For 8 crystals of space group P6_3mc that contain carbon, the formation energy, lattice parameter a and density were calculated with PBE, using CP2K 2026.2. The results are gathered in the table below. The column with the mean atomic mass is not calculated. Its values follow from the formula of each crystal.

| crystal | mean atomic mass (u) | formation energy (eV/atom) | a (Å) | density (g/cm³) |
|---|---|---|---|---|
| VSiC2 | 25.8 | 0.05 | 3.1101 | 3.9 |
| VBC2 | 21.4 | 0.38 | 2.9571 | 4.0 |
| NbBC2 | 31.9 | 0.51 | 3.1050 | 5.1 |
| WSiC2 | 59.0 | 0.28 | 3.0989 | 8.4 |
| TaGaC2 | 68.7 | 0.22 | 3.4567 | 8.4 |
| TaInC2 | 79.9 | 0.46 | 3.5578 | 8.5 |
| TaBC2 | 53.9 | 0.46 | 3.1517 | 8.5 |
| HfTaC2 | 95.9 | −0.39 | 3.6108 | 11.0 |

There is a tendency in the table for the mean atomic mass to be higher where the lattice parameter a is larger. VSiC2 and WSiC2 are one example that goes against this tendency. VSiC2 has the larger lattice parameter a (3.1101 Å against 3.0989 Å), but its mean atomic mass is lower: 25.8 u against 59.0 u. The lattice parameter a of HfTaC2, 3.6108 Å, is the largest in the table, while that of VBC2, 2.9571 Å, is the smallest.